A table of volume per atom, density and density of states near the Fermi level for crystals of space group I4mm

For 7 crystals of space group I4mm, we calculate the volume per atom, density and density of states near the Fermi level with rev-vdW-DF2, running the calculations in CP2K 2026.2, and collect the results in the table below. The formula alone fixes the mean atomic mass, so this column is not a computed result.

| crystal | volume per atom (Å³) | mean atomic mass (u) | density (g/cm³) | DOS within 0.2 eV of the Fermi level (states/eV per atom) |
|---|---|---|---|---|
| LaRhGe3 | 20.60 | 91.9 | 7.41 | 0.326 |
| LaRhSi3 | 18.29 | 65.2 | 5.92 | 0.344 |
| LaRhSn3 | 26.20 | 119.6 | 7.58 | 0.364 |
| WMoO5 | 17.75 | 51.4 | 4.81 | 0.425 |
| VSiGe | 13.97 | 50.6 | 6.01 | 0.442 |
| LaGa3Rh | 20.12 | 90.2 | 7.44 | 0.609 |
| TiCu2AgMo | 14.62 | 75.8 | 8.60 | 0.939 |

No crystal here has a volume per atom above that of LaRhSn3, 26.20 Å³, and none falls below that of VSiGe, 13.97 Å³. Crystals with a higher mean atomic mass mostly have a larger volume per atom as well. The trend does not hold for TiCu2AgMo and LaRhSi3. The mean atomic mass of TiCu2AgMo (75.8 u) exceeds that of LaRhSi3 (65.2 u), while the volume per atom of TiCu2AgMo (14.62 Å³) is smaller than the 18.29 Å³ of LaRhSi3.